The table below gives the density of states near the Fermi level and degree of spin polarisation near the Fermi level of 8 crystals of three elements, calculated with PBE in PySCF 2.15.1. Structural relaxation was carried out separately, with PBEsol, before the present calculations were run. Unlike the other columns, the mean atomic mass is taken from the formula rather than from the calculations.

| crystal | mean atomic mass (u) | DOS within 0.2 eV of the Fermi level (states/eV per atom) | degree of spin polarisation (%) |
|---|---|---|---|
| CaRuO3 (cubic perovskite) | 37.8 | 0.55 | 6 |
| GdRh3B (Pm-3m) | 95.4 | 0.68 | 1 |
| TaNbCo4 (F-43m) | 84.9 | 1.49 | 7 |
| Fe3PdN (Pm-3m) | 57.6 | 0.76 | 69 |
| LaLuFe4 (F-43m) | 89.5 | 0.87 | 63 |
| Dy3AlN (Pm-3m) | 105.7 | 3.52 | 87 |
| Mn4Te3Se (P-6m2) | 85.2 | 0.65 | 18 |
| NdAuPb (P6_3/mmc) | 182.8 | 2.91 | 87 |

Taken as a whole, the table suggests that a higher degree of spin polarisation near the Fermi level usually accompanies a higher density of states near the Fermi level. TaNbCo4 and Fe3PdN illustrate an exception: the density of states near the Fermi level of TaNbCo4 (1.49 states/eV per atom) is higher than that of Fe3PdN (0.76 states/eV per atom), but the degree of spin polarisation near the Fermi level of TaNbCo4 (7 %) is lower than that of Fe3PdN (69 %).